**Results for crystals of space group R3m: calculated mean nearest-neighbour distance and formation energy**

Calculations with PBE in CP2K provided the mean nearest-neighbour distance and formation energy of 9 crystals of space group R3m, which are presented in the following table. It should be added that the mean atomic mass follows from the formula alone and is not an outcome of the calculations.

| crystal | mean nearest-neighbour distance (Å) | mean atomic mass (u) | formation energy (eV/atom) |
|---|---|---|---|
| SnC3 | 1.734 | 38.7 | 1.57 |
| Hf2SiN4 | 1.877 | 63.0 | −1.37 |
| Zr2Si3C5 | 1.953 | 32.7 | −0.02 |
| Ti2NbN2 | 2.130 | 43.3 | −1.37 |
| HfTi3CN3 | 2.158 | 47.0 | −1.61 |
| GaInP2 | 2.439 | 61.6 | −0.34 |
| Si2Ge2Sn | 2.459 | 64.0 | 0.10 |
| HfTi3As3C | 2.474 | 69.9 | −0.78 |
| SiGe2Sn | 2.496 | 73.0 | 0.10 |

The data suggest a general tendency: where the mean atomic mass is higher, the mean nearest-neighbour distance is usually larger too. One departure from the trend concerns Hf2SiN4 and Ti2NbN2. With 63.0 u against 43.3 u, Hf2SiN4 has the higher mean atomic mass, but its mean nearest-neighbour distance (1.877 Å) is smaller than that of Ti2NbN2 (2.130 Å). Although Hf2SiN4 and Si2Ge2Sn are close in mean atomic mass, at 63.0 u and 64.0 u, their mean nearest-neighbour distance differs markedly, being 1.877 Å and 2.459 Å respectively.